### Computed density of states near the Fermi level, substitution energy and distance to the site's neighbours across zinc-doped crystals

For 11 zinc-doped crystals, I calculated density of states near the Fermi level, substitution energy and distance to the site's neighbours with PBEsol in the unnamed code, and the table collects them.

\begin{tabular}{lrrrrr}
\hline
crystal & crystal structure & defect & DOS within 0.4 eV of the Fermi level (states/eV per atom) & substitution energy (eV) & mean distance to neighbours (Å) \\
\hline
WN & WC type & Zn-doped, cell of 36 atoms & 0.5 & -0.505 & 2.2356 \\
Ga3Sn & Cm & Zn-doped, cell of 32 atoms & 0.3 & 0.038 & 2.7287 \\
Nb & bcc & Zn-doped, cell of 32 atoms & 1.3 & 0.050 & 2.8198 \\
CoPtO2 & R-3m & Zn-doped, cell of 28 atoms & 0.6 & 0.165 & 1.9950 \\
InHg & R-3m & Zn-doped, +2.4\% biaxial strain in the (0001) plane, cell of 32 atoms & 0.4 & 0.394 & 2.8665 \\
GaMo2C & P6\_3/mmc & Zn-doped, cell of 32 atoms & 0.6 & 0.409 & 2.8892 \\
MnAl2Si & P6\_3/mmc & Zn-doped, cell of 32 atoms & 0.5 & 0.479 & 2.6424 \\
Al3NiPt & Cm & Zn-doped, −0.5\% biaxial strain in the (11-20) plane, cell of 30 atoms & 0.3 & 0.873 & 2.7517 \\
AlFeCo2 & Heusler & Zn-doped, cell of 32 atoms & 0.4 & 1.147 & 2.4471 \\
Al3Co & P4/mmm & Zn-doped, cell of 32 atoms & 0.5 & 1.465 & 2.6113 \\
Al2Pt & antifluorite & Zn-doped, cell of 24 atoms & 0.4 & 2.427 & 2.5855 \\
\hline
\end{tabular}

Zn-doped GaMo2C has the largest distance to the site's neighbours here (2.8892 Å), and Zn-doped CoPtO2 the smallest (1.9950 Å). There's no obvious connection between distance to the site's neighbours and substitution energy in these numbers. The 3 crystals that contain cobalt have a mean distance to the site's neighbours of 2.3511 Å, the others one of 2.6899 Å. Defect energies are for the neutral state, taking the pure elements as the source and sink of atoms.